I calculated the band gaps of 12 crystals that contain indium with RPBE in ABINIT. The results are in the table. Before these calculations, the structures were relaxed with PBEsol, a different method. The mean atomic mass is not an output of the calculations but is fixed by the formula.

```
crystal      structure  mean atomic mass (u)  band gap (eV)
InAg3       Cu3Au type                109.61          0.000
GaInSb2          P-4m2                107.02          0.000
GaInO3             R3c                 46.51          1.942
Al3InP4          P-43m                 39.96          1.827
InP        zinc blende                 72.90          0.778
GaInAs2          P-4m2                 83.60          0.000
Ga2InAs3         I-4m2                 79.84          0.185
InP           wurtzite                 72.90          0.854
Y2Sc3InN6         P3m1                 42.63          0.504
Sc3InN4          P-6m2                 38.21          1.438
Ga2InSb3         I-4m2                103.26          0.000
AlIn3P4          P-43m                 61.92          1.392
```

There is a tendency for the mean atomic mass to be lower in crystals whose band gap is larger. Not every pair follows the tendency. GaInO3 has a larger band gap than Sc3InN4 (1.942 eV against 1.438 eV), yet its mean atomic mass of 46.51 u is higher than the 38.21 u of Sc3InN4.